Calculated values of mean nearest-neighbour distance and electron affinity for films with (010) faces

We calculated the mean nearest-neighbour distance and electron affinity of 12 films with (010) faces with PBEsol, using VASP 6.6.1, and collect the results in the table below.

```
crystal         crystal structure                    film  mean nearest-neighbour distance (Å)  electron affinity (eV)
GaInN2(010)                Pmc2_1                   5.8 Å                               1.9531                   4.312
MgCd2S3(010)                 Imm2                  12.2 Å                               2.4540                   4.303
Ge2Sb2Te5(010)                 Cm                  12.0 Å                               2.7887                   4.146
PbSnS2(010)                  Amm2                   6.2 Å                               2.5421                   4.083
Zn2SiO4(010)                 Pbam                  14.1 Å                               1.8397                   3.740
Sn2TeS(010)                    Cm                   4.3 Å                               2.6988                   3.690
CaMgSi(010)                  Pnma                  11.0 Å                               2.7843                   3.342
ScAlN2(010)                  Pmmn                   8.7 Å                               2.0793                   2.998
InI(010)                     Cmcm                   6.2 Å                               3.1836                   2.722
YAl2InN4(010)                   –  12 Å, Y at the surface                               1.9616                   2.114
ScOF(010)                  P2_1/c                  10.2 Å                               2.0194                   1.135
SrF2(010)                    Pnma                   7.5 Å                               2.3845                   1.110
```

Values of the electron affinity span the interval between 1.110 eV, found for SrF2(010), and 4.312 eV, found for GaInN2(010). We find no evident connection between the electron affinity and the mean nearest-neighbour distance for this set of crystals.